**Computed density and lattice parameter a, crystals of space group Pmmn that contain sulfur**

Calculated density and lattice parameter a for 6 crystals of space group Pmmn that contain sulfur are tabulated here. Method: LDA, program: CP2K. The mean atomic mass is not a calculated result. It follows from the formula.

\begin{tabular}{lrrr}
\hline
crystal & density (g/cm³) & a (Å) & mean atomic mass (u) \\
\hline
Pb2SeS & 8.481 & 4.17 & 131.4 \\
GaSBr & 4.595 & 3.51 & 60.6 \\
CoSBr & 5.124 & 3.34 & 57.0 \\
NiSBr & 4.994 & 3.33 & 56.9 \\
CrSBr & 4.343 & 3.46 & 54.7 \\
ZrMoS4 & 4.725 & 3.29 & 52.6 \\
\hline
\end{tabular}

Where the mean atomic mass is higher, the lattice parameter a is larger in most cases. Not every pair follows this. For CoSBr the mean atomic mass is 57.0 u, for CrSBr it is 54.7 u, yet the lattice parameter a of CoSBr, at 3.34 Å, is smaller than the 3.46 Å of CrSBr. The lattice parameter a ranges from 3.29 Å for ZrMoS4 to 4.17 Å for Pb2SeS.